Energy above the bulk and mean nearest-neighbour distance across sheets that contain selenium

For 12 sheets that contain selenium I calculated the energy above the bulk and mean nearest-neighbour distance with PBE+D3(BJ), using Quantum ESPRESSO 7.5. The results are in the table below.

| crystal | form | energy above the bulk (J/m²) | mean nearest-neighbour distance (Å) |
|---|---|---|---|
| SiSeS | single layer | 0.374 | 2.37 |
| GeSnSe4 | 2 layers | 0.388 | 2.61 |
| GeSe2 | 4 layers | 0.400 | 2.57 |
| GeSeS | 2 layers | 0.388 | 2.48 |
| Al2SeS | 3 layers | 0.294 | 2.38 |
| InBiSe3 | 2 layers | 0.385 | 2.77 |
| LiSbSe2 | single layer | 0.576 | 2.67 |
| BiSbSe3 | 2 layers | 0.427 | 2.86 |
| InSb3Te3Se3 | 2 layers | 0.451 | 2.85 |
| Bi2TeSeS | 3 layers | 0.485 | 2.94 |
| InSe | 4 layers | 0.542 | 2.69 |
| Al2TeSe | 4 layers | 0.316 | 2.55 |

Crystals with a larger mean nearest-neighbour distance mostly have a higher energy above the bulk as well, though not in every case. BiSbSe3 does not fit the trend. Compared with LiSbSe2, its mean nearest-neighbour distance is larger (2.86 Å against 2.67 Å), while its energy above the bulk is lower (0.427 J/m² against 0.576 J/m²).

A further case is InBiSe3 compared with GeSe2. Its mean nearest-neighbour distance is larger (2.77 Å versus 2.57 Å), and still the energy above the bulk comes out lower for InBiSe3, at 0.385 J/m² against 0.400 J/m² for GeSe2. The largest mean nearest-neighbour distance in the table belongs to Bi2TeSeS (2.94 Å), the smallest to SiSeS (2.37 Å).